# Transverse speed of sound and shear modulus of crystals that contain silicon

For 14 crystals that contain silicon the transverse speed of sound and shear modulus were computed with SevenNet-0+D3(BJ), using SevenNet 0.13.0, and the results are listed below.

| crystal | structure | transverse speed of sound (km/s) | shear modulus (GPa) |
|---|---|---|---|
| Si5SnN8 | F-43m | 5.52 | 145.3 |
| Ti5SiN8 | F-43m | 4.49 | 88.2 |
| Mg2SiSnO6 | R3 | 4.19 | 83.8 |
| HfTi2SiO8 | Immm | 4.15 | 99.4 |
| HfSi2SnO8 | I-4m2 | 3.95 | 95.2 |
| Mg4Zr2SiSnN8 | P1 | 3.51 | 52.3 |
| ZrSiN2O | Cc | 3.41 | 40.4 |
| Mg4Hf2SiSnN8 | P1 | 3.16 | 56.9 |
| Hf2SiSnO8 | I-4m2 | 2.99 | 65.4 |
| ZnCdSiGeO6 | R3 | 2.91 | 50.9 |
| Zn4SiSnO8 | F-43m | 2.70 | 42.8 |
| Zn2SiSnO6 | R3 | 2.61 | 40.9 |
| Ti2Si3SnO12 | P1 | 2.37 | 16.6 |
| Ru4SiGe3 | R3 | 2.03 | 40.8 |

Crystals with a higher shear modulus tend to have a higher transverse speed of sound as well, though this is a tendency rather than a strict rule. The trend does not hold everywhere. ZnCdSiGeO6 has a higher shear modulus than ZrSiN2O (50.9 GPa vs. 40.4 GPa), and still its transverse speed of sound (2.91 km/s) is lower than that of ZrSiN2O (3.41 km/s). A similar case is HfTi2SiO8 against Ti5SiN8. The shear modulus of HfTi2SiO8 is higher (99.4 GPa versus 88.2 GPa), but its transverse speed of sound of 4.15 km/s is lower than the 4.49 km/s of Ti5SiN8. Among the crystals, 5 contain nitrogen. Their average transverse speed of sound is 4.02 km/s, against 3.10 km/s for the rest of the table.